Calculated work function and net spin moment per atom for 13 single layers are tabulated here. Method: LDA, program: GPAW. Before these runs, all structures were relaxed using PBE+D3(BJ).

\begin{tabular}{lrr}
\hline
crystal & work function (eV) & net moment per atom (μB) \\
\hline
FeTe & 4.423 & 0.97 \\
VTe2 & 4.732 & 0.09 \\
VRhGe2Te6 & 4.856 & 0.21 \\
TiVTe4 & 4.874 & 0.18 \\
TiBr3 & 4.969 & 0.25 \\
HfVTe4 & 5.040 & 0.22 \\
TiCl3 & 5.267 & 0.25 \\
VSe2 & 5.293 & 0.00 \\
Hf2VSe6 & 5.619 & 0.13 \\
VCl3 & 5.754 & 0.50 \\
TaVSnS6 & 5.819 & 0.11 \\
MnS2 & 5.918 & 0.94 \\
CuCl2 & 6.788 & 0.25 \\
\hline
\end{tabular}

- FeTe has the largest net spin moment per atom (0.97 μB), VSe2 the smallest (0.00 μB).
- In this set, the net spin moment per atom does not follow the work function in any clear way.
- Averaged over the 8 crystals that contain vanadium, the net spin moment per atom is 0.18 μB, against 0.53 μB for the remaining ones.